### A comparison of band gap on the k-point mesh and lattice parameter a across crystals of space group Fm-3m that contain oxygen

Using PBE+U in VASP, I worked out the band gap on the k-point mesh and lattice parameter a for 11 crystals of space group Fm-3m that contain oxygen, and these calculated values make up the table below. Gaps under 0.1 eV are given as zero. Unlike the other columns, the mean atomic mass comes straight from the formula rather than from the calculations.

| crystal | gap on the k-point mesh (eV) | mean atomic mass (u) | a (Å) |
|---|---|---|---|
| Sr2MnReO6 | 0.00 | 51.24 | 8.11 |
| MnNi6O8 | 2.26 | 35.67 | 8.40 |
| Ba2CrOsO6 | 0.49 | 61.29 | 8.07 |
| Mn3TlO4 | 0.00 | 54.15 | 9.68 |
| Ba2LuVO6 | 1.64 | 59.66 | 8.24 |
| Eu2TmTaO6 | 2.25 | 74.98 | 8.35 |
| Ba2MnCrO6 | 0.00 | 47.76 | 7.96 |
| NiWPb2O6 | 3.11 | 75.29 | 8.06 |
| Ba2CrAsO6 | 0.75 | 49.76 | 7.97 |
| MnIr3O4F6 | 0.17 | 57.83 | 10.79 |
| Sr2MnBiO6 | 0.00 | 53.52 | 8.21 |

The lattice parameter a and the mean atomic mass do not appear to be related in any obvious way here. NiWPb2O6 (lattice parameter an 8.06 Å) and Ba2CrAsO6 (lattice parameter a 7.97 Å) are nearly identical in lattice parameter a but not in mean atomic mass, which is 75.29 u and 49.76 u respectively. This type of calculation does not establish that every crystal listed can be made. Some of them exist only on paper.